Crystals of two elements compared by elastic constant C13, elastic constant C33, elastic constant C11 and elastic constant C44

EAM calculations in LAMMPS 22 Jul 2025 gave the elastic constant C13, elastic constant C33, elastic constant C11 and elastic constant C44 listed here for 14 crystals of two elements.

| crystal | structure | C13 (GPa) | C33 (GPa) | C11 (GPa) | C44 (GPa) |
|---|---|---|---|---|---|
| Pd2Pt7 | P-31m | 227 | 379.22 | 380 | 57.3 |
| FeNi | P4/mmm | 123 | 171.06 | 258 | 102.0 |
| CoAg2 | I4/mmm | 113 | 160.06 | 208 | 67.5 |
| FePd3 | P4/mmm | 166 | 209.17 | 281 | 79.9 |
| Fe4Pd | R-3m | 112 | 324.79 | 304 | 60.7 |
| Pd4W | I4/m | 147 | 177.44 | 197 | 58.9 |
| CoAg | WC type | 96 | 202.25 | 226 | 37.5 |
| CoNi2 | P-3m1 | 102 | 332.16 | 311 | 67.0 |
| Fe3Co2 | I4/mmm | 164 | 224.24 | 222 | 127.0 |
| Al3Cu | P-3m1 | 58 | 97.26 | 148 | 24.2 |
| Co2Ag | I4/mmm | 136 | 175.66 | 235 | 78.1 |
| Ta7Ni6 | R-3m | 97 | 245.46 | 233 | 21.8 |
| Ta2Ni | I4/mcm | 122 | 194.46 | 231 | 56.1 |
| Ag4Au | R-3m | 76 | 167.74 | 168 | 26.4 |

The highest elastic constant C11 belongs to Pd2Pt7 (380 GPa), the lowest to Al3Cu (148 GPa). Broadly, elastic constant C11 and elastic constant C33 rise together, so a higher elastic constant C11 usually means a higher elastic constant C33. The trend fails for FeNi against Fe3Co2. With the higher elastic constant C11 (258 GPa against 222 GPa), FeNi has the lower elastic constant C33 (171.06 GPa against 224.24 GPa).